# Calculated net spin moments per atom of crystals of two elements

The following table holds calculated net spin moments per atom for 8 crystals of two elements. The calculations used WC and were run in PySCF. The structures entering these calculations are those obtained earlier by relaxation with PBEsol. Mean atomic masses are given by the formula of each crystal and are not calculated results.

```
crystal    structure  mean atomic mass (u)  net moment per atom (μB)
GdZn       CsCl type                111.31                       3.9
GdIn       CsCl type                136.03                       3.6
GdN          WC type                 85.63                       3.5
GdN      zinc blende                 85.63                       3.5
Gd2O3          P-3m1                 72.50                       2.8
ErAs       rock salt                121.09                       1.4
FeB             Pnma                 33.33                       0.6
NdB6           Pm-3m                 29.87                       0.5
```

The net spin moment per atom ranges from 0.5 μB for NdB6 to 3.9 μB for GdZn. On the whole, a larger net spin moment per atom goes with a higher mean atomic mass. GdN (WC type) and ErAs depart from this pattern. The net spin moment per atom is larger for GdN (WC type) (3.5 μB) than for ErAs (1.4 μB), yet the mean atomic mass of GdN (WC type), at 85.63 u, is lower than the 121.09 u found for ErAs. The 5 crystals that contain gadolinium have a mean net spin moment per atom of 3.5 μB, the others one of 0.8 μB.